Calculated density, lattice parameter b and mean nearest-neighbour distance for crystals of space group Ama2

The table lists density, lattice parameter b and mean nearest-neighbour distance for 7 crystals of space group Ama2. All values were calculated with PET-OMat-S+D3(BJ) in UPET 0.3.1.

| crystal | density (g/cm³) | b (Å) | mean nearest-neighbour distance (Å) |
|---|---|---|---|
| YAlIn2N4 | 5.6 | 6.93 | 2.0135 |
| Ga2SnO4 | 5.1 | 9.48 | 1.8977 |
| CdCu2SiTe4 | 5.9 | 8.57 | 2.5814 |
| CrO3 | 2.8 | 8.59 | 1.6250 |
| SrAlInS4 | 3.5 | 10.32 | 2.4037 |
| Mg2SiSnN4 | 4.3 | 6.65 | 1.8679 |
| Cu2HgSiTe4 | 6.5 | 8.58 | 2.5825 |

Crystals with a higher density mostly have a larger mean nearest-neighbour distance as well. The tendency does not hold for Ga2SnO4 and SrAlInS4. The density is 5.1 g/cm³ for Ga2SnO4 and 3.5 g/cm³ for SrAlInS4. The mean nearest-neighbour distance is 1.8977 Å for Ga2SnO4 and 2.4037 Å for SrAlInS4, so smaller for Ga2SnO4. The largest mean nearest-neighbour distance in the table belongs to Cu2HgSiTe4. The smallest belongs to CrO3.